Crystals of four elements: minimum direct gaps

The table below lists the minimum direct gaps of 8 crystals of four elements, calculated with PBE0+D3(BJ)-ATM in the unnamed plane-wave code. The crystal structures were relaxed with PBE before these calculations. From the formula alone follows the mean atomic mass, so this column is not a calculated result.

| crystal | structure | minimum direct gap (eV) | mean atomic mass (u) |
|---|---|---|---|
| BaSrHf2O6 | Pmm2 | 6.03 | 67.8 |
| Ba2HfTiO6 | Pmm2 | 5.04 | 59.7 |
| BaSrTi2O6 | Pm | 4.68 | 41.7 |
| BaSrTi2O6 | P4mm | 4.10 | 41.7 |
| Ba3Ti2SnO9 | P4/mmm | 4.09 | 51.4 |
| NaLuSeS | I4_1md | 3.58 | 77.2 |
| Al2Ga3In3N8 | Cm | 2.53 | 45.0 |
| Li4CuAgSb2 | R3m | 1.77 | 55.3 |

Between minimum direct gap and mean atomic mass, the table shows no evident trend.